### Density of states near the Fermi level, volume per atom and density in a set of crystals of space group Pmm2 that contain nitrogen

To get a feel for how such data can be read, we start from a table of 17 crystals of space group Pmm2 that contain nitrogen. Their density of states near the Fermi level, volume per atom and density were calculated with PBEsol in Quantum ESPRESSO. The mean atomic mass is listed only for comparison, since it can be found from the formula without any calculation.

```json
[
  {"crystal": "YTlCdN2", "DOS within 0.2 eV of the Fermi level (states/eV per atom)": 0.05, "volume per atom (Å³)": 21.285, "density (g/cm³)": 6.8, "mean atomic mass (u)": 86.74},
  {"crystal": "TiMoN2", "DOS within 0.2 eV of the Fermi level (states/eV per atom)": 0.08, "volume per atom (Å³)": 9.584, "density (g/cm³)": 7.4, "mean atomic mass (u)": 42.96},
  {"crystal": "HfMoN2", "DOS within 0.2 eV of the Fermi level (states/eV per atom)": 0.09, "volume per atom (Å³)": 10.667, "density (g/cm³)": 11.8, "mean atomic mass (u)": 75.61},
  {"crystal": "Ta2NbVN4", "DOS within 0.2 eV of the Fermi level (states/eV per atom)": 0.09, "volume per atom (Å³)": 10.122, "density (g/cm³)": 11.5, "mean atomic mass (u)": 70.22},
  {"crystal": "ZrMoN2", "DOS within 0.2 eV of the Fermi level (states/eV per atom)": 0.11, "volume per atom (Å³)": 10.836, "density (g/cm³)": 8.2, "mean atomic mass (u)": 53.80},
  {"crystal": "TaMoCN", "DOS within 0.2 eV of the Fermi level (states/eV per atom)": 0.12, "volume per atom (Å³)": 10.443, "density (g/cm³)": 12.0, "mean atomic mass (u)": 75.73},
  {"crystal": "NbWCN", "DOS within 0.2 eV of the Fermi level (states/eV per atom)": 0.12, "volume per atom (Å³)": 10.501, "density (g/cm³)": 12.0, "mean atomic mass (u)": 75.69},
  {"crystal": "AlGaAsN", "DOS within 0.2 eV of the Fermi level (states/eV per atom)": 0.17, "volume per atom (Å³)": 16.044, "density (g/cm³)": 4.8, "mean atomic mass (u)": 46.41},
  {"crystal": "InBAsN", "DOS within 0.2 eV of the Fermi level (states/eV per atom)": 0.27, "volume per atom (Å³)": 15.736, "density (g/cm³)": 5.7, "mean atomic mass (u)": 53.64},
  {"crystal": "Zr2TaNbN4", "DOS within 0.2 eV of the Fermi level (states/eV per atom)": 0.32, "volume per atom (Å³)": 11.043, "density (g/cm³)": 9.6, "mean atomic mass (u)": 64.04},
  {"crystal": "GaBAsN", "DOS within 0.2 eV of the Fermi level (states/eV per atom)": 0.36, "volume per atom (Å³)": 13.392, "density (g/cm³)": 5.3, "mean atomic mass (u)": 42.37},
  {"crystal": "NbMoN2", "DOS within 0.2 eV of the Fermi level (states/eV per atom)": 0.39, "volume per atom (Å³)": 10.271, "density (g/cm³)": 8.8, "mean atomic mass (u)": 54.22},
  {"crystal": "HfTa2NbN4", "DOS within 0.2 eV of the Fermi level (states/eV per atom)": 0.40, "volume per atom (Å³)": 10.866, "density (g/cm³)": 13.2, "mean atomic mass (u)": 86.17},
  {"crystal": "HfTiNb2N4", "DOS within 0.2 eV of the Fermi level (states/eV per atom)": 0.42, "volume per atom (Å³)": 10.456, "density (g/cm³)": 9.3, "mean atomic mass (u)": 58.52},
  {"crystal": "TaCrN2", "DOS within 0.2 eV of the Fermi level (states/eV per atom)": 0.45, "volume per atom (Å³)": 9.323, "density (g/cm³)": 11.6, "mean atomic mass (u)": 65.24},
  {"crystal": "HfTiV2N4", "DOS within 0.2 eV of the Fermi level (states/eV per atom)": 0.60, "volume per atom (Å³)": 9.494, "density (g/cm³)": 8.4, "mean atomic mass (u)": 48.03},
  {"crystal": "CrMoN2", "DOS within 0.2 eV of the Fermi level (states/eV per atom)": 0.62, "volume per atom (Å³)": 8.920, "density (g/cm³)": 8.2, "mean atomic mass (u)": 43.99}
]
```

As a rule of thumb for this table, a higher mean atomic mass mostly comes with a higher density, even if not every pair of crystals follows it. We should not expect the rule to hold for every pair. For YTlCdN2 and Zr2TaNbN4, the mean atomic mass values are 86.74 u and 64.04 u, so YTlCdN2 has the higher one, but the density values are 6.8 g/cm³ and 9.6 g/cm³, and the density of YTlCdN2 is lower. Although the atoms of YTlCdN2 are heavier, it is the less dense of the two. This is because they take up more room, with a volume per atom of 21.285 Å³ against 11.043 Å³ for Zr2TaNbN4, and density is the mean atomic mass divided by the volume per atom. If we separate the crystals that contain arsenic from the others, we find a mean density of 5.3 g/cm³ for these 3 and 9.9 g/cm³ for the remaining ones.